**Crystals that contain oxygen: minimum direct gap and effective electron mass**

SIESTA calculations at the vdW-DF-C09 level were carried out for 12 crystals that contain oxygen, and the resulting minimum direct gap and effective electron mass are tabulated below. The calculations were performed on structures previously relaxed at the r2SCAN level.

\begin{tabular}{lrrr}
\hline
crystal & structure & minimum direct gap (eV) & electron mass (mₑ) \\
\hline
BaZrAl2O6 & R32 & 3.04 & 1.437 \\
SrZrAl2O6 & R32 & 3.46 & 1.416 \\
CaZrAl2O6 & R32 & 3.68 & 1.392 \\
ZrTiPb2O6 & R3m & 2.76 & 1.230 \\
LaLuO3 & P3m1 & 4.29 & 1.118 \\
Ti2SiSnO8 & Pmmm & 1.21 & 0.762 \\
Si2GeSnO8 & P1 & 3.21 & 0.617 \\
Sr2HfTiO6 & P4/mmm & 2.15 & 0.611 \\
Ba2CaTi3O9 & P-3m1 & 2.00 & 0.553 \\
LaTaSn2O6 & Fm-3m & 1.23 & 0.263 \\
ScTaSn2O6 & Fm-3m & 1.84 & 0.251 \\
SiGe2SnO8 & Imm2 & 1.65 & 0.250 \\
\hline
\end{tabular}

- Where the effective electron mass is larger, the minimum direct gap is, as a rule, larger too.
- Against this trend, the minimum direct gap of BaZrAl2O6 (3.04 eV) is smaller than that of LaLuO3 (4.29 eV), even though the effective electron mass of BaZrAl2O6 (1.437 mₑ) is larger than that of LaLuO3 (1.118 mₑ).
- In the series CaZrAl2O6 1.392 mₑ, SrZrAl2O6 1.416 mₑ, BaZrAl2O6 1.437 mₑ, a single element is replaced by the next one down its group, and the effective electron mass rises at each step.
- Averaged over the 4 crystals that contain zirconium, the effective electron mass is 1.369 mₑ. For the other crystals the average is 0.553 mₑ.